# Table: maximum zone-centre phonon frequency without LO shift, minimum optical phonon frequency, density and mean nearest-neighbour distance for crystals of space group P4/mmm

For 15 crystals of space group P4/mmm, the maximum zone-centre phonon frequency without LO shift, minimum optical phonon frequency, density and mean nearest-neighbour distance were computed with MACE-MPA-0 in MACE 0.3.16. The table shows them.

```
crystal	max. phonon at Γ, no LO shift (cm⁻¹)	min. optical phonon at Γ (cm⁻¹)	density (g/cm³)	mean nearest-neighbour distance (Å)
K2HgSnI6	94	-39.45	4.2	3.250
NbAu	129	94.35	13.2	2.838
TaNb	147	104.82	12.2	2.752
ZnPt6Si	187	-68.46	17.6	2.744
ZnPd5Se	182	76.50	10.0	2.620
FeCo6Pt	212	108.39	10.7	2.525
Fe4Co3Ni	263	129.43	8.1	2.467
Co2PdIrSi8	348	67.40	6.2	2.349
BaHfIn2O6	733	-248.28	7.5	2.223
YSc2AlO6	604	-282.95	3.8	2.178
NaNb2FeO6	667	-168.64	4.6	2.168
La2TiPbO6	665	-246.46	7.1	2.165
CuHgPb2O4	555	-100.78	9.0	2.141
La2ScNiO6	694	-92.00	6.3	2.100
Zn2Co6SeC	916	-223.43	7.3	2.092
```

In most cases, the crystal with the larger mean nearest-neighbour distance has the lower maximum zone-centre phonon frequency without LO shift. An exception is BaHfIn2O6: its mean nearest-neighbour distance is larger than that of CuHgPb2O4 (2.223 Å against 2.141 Å), yet its maximum zone-centre phonon frequency without LO shift is higher (733 cm⁻¹ against 555 cm⁻¹). The mean nearest-neighbour distance ranges from 2.092 Å for Zn2Co6SeC to 3.250 Å for K2HgSnI6. A negative entry among the phonon frequencies is how the table marks an imaginary frequency, and it means the structure is not stable as given.